This entry collects calculated values of the density of states near the Fermi level, lattice parameter a and band gap for 15 crystals of space group R32 that contain aluminium. All calculations were carried out in the unnamed plane-wave code at the r2SCAN level.

```
crystal,DOS within 0.2 eV of the Fermi level (states/eV per atom),a (Å),band gap (eV)
TiAl5,0.430,4.9700,0.00
TiAl2BiO6,0.293,5.2141,0.00
TaAl5,0.196,4.9962,0.00
MgNbAl2O6,0.451,5.0719,0.00
Al5Mo,0.249,4.8984,0.00
Al5W,0.246,4.8910,0.00
LaTiAl2O6,0.271,5.2202,0.00
Al2Ru3Mo3,0.738,6.9127,0.00
Al2W3Mo3,0.426,7.0119,0.00
Ta3Al2W3,0.808,7.1851,0.00
Nb3Al2Mo3,0.931,7.1736,0.00
Ti3Ta3Al2,1.331,7.2538,0.00
Ti3Al2Mo3,1.059,7.1014,0.00
Nb3Al2W3,0.902,7.1881,0.00
Ti3Al2W3,1.016,7.1311,0.00
```

With 7.2538 Å, Ti3Ta3Al2 shows the largest lattice parameter a of the set, while Al5W, with 4.8910 Å, shows the smallest. For most pairs of crystals in the table, the one with the higher density of states near the Fermi level also has the larger lattice parameter a. An exception is TiAl5 compared with LaTiAl2O6: its density of states near the Fermi level is higher, 0.430 states/eV per atom against 0.271 states/eV per atom, yet its lattice parameter a, 4.9700 Å, is smaller than the 5.2202 Å of LaTiAl2O6. Although the density of states near the Fermi level of TiAl5 (0.430 states/eV per atom) is close to that of Al2W3Mo3 (0.426 states/eV per atom), their lattice parameter a values, 4.9700 Å and 7.0119 Å, are distinctly different. Averaged over the 3 crystals that contain oxygen, the lattice parameter a is 5.1687 Å. For the others it is 6.3928 Å.